**Crystals of three elements compared by Young's modulus and elastic constant C33**

Below are 11 crystals of three elements with their Young's modulus and elastic constant C33, all computed at the PET-OMat-S level using UPET 0.3.1.

```
crystal	structure	Young's modulus (GPa)	C33 (GPa)
GaBN2	R3m	309	622.1
CsZrCl3	P6_3/mmc	19	59.1
LaInGe	P-6m2	60	77.8
TaNbMo3	R3m	220	300.2
Fe2Pd3Pt3	P4mm	193	230.1
V2SeS	P-6m2	202	274.6
NbVO4	P-42_1m	206	349.7
Al7Cu2Ru5	P4/mmm	231	268.0
Hf2V4C5	R-3m	242	318.4
CaLiAs	P-6m2	65	91.6
Ga3B2N5	I-4m2	348	414.9
```

In this set, the Young's modulus is highest for Ga3B2N5 (348 GPa) and lowest for CsZrCl3 (19 GPa). On the whole, entries whose elastic constant C33 is higher also show a higher Young's modulus. Despite an elastic constant C33 of 349.7 GPa, higher than the 268.0 GPa of Al7Cu2Ru5, NbVO4 has a Young's modulus of 206 GPa, which is lower than the 231 GPa of Al7Cu2Ru5.